# Table: band gaps, crystals of space group Fm-3m

Table of band gaps, calculated with TASK in GPAW, covering 8 crystals of space group Fm-3m. Before these runs the structures were relaxed with a different method, PBE. The mean atomic mass needs no calculation beyond the formula. Caution: some of these crystals exist only on paper, and the calculations cannot tell which of them can be made.

```
crystal	band gap (eV)	mean atomic mass (u)
Rb2KCrF6	3.4	37.60
Rb2KFeF6	3.7	37.99
BaSrTi2O6	2.5	41.67
SrCaSn2O6	2.8	46.11
Sr2HfTiO6	3.4	49.76
Ba2TiSnO6	3.5	53.72
Cs2LiYCl6	6.5	57.44
HfTiPb2O6	3.3	73.68
```

The largest band gap in the table is that of Cs2LiYCl6 (6.5 eV), the smallest that of BaSrTi2O6 (2.5 eV). Between the band gap and the mean atomic mass there is no clear connection in this set. Taking only the 5 crystals that contain oxygen gives a mean band gap of 3.1 eV. All other entries give 4.5 eV.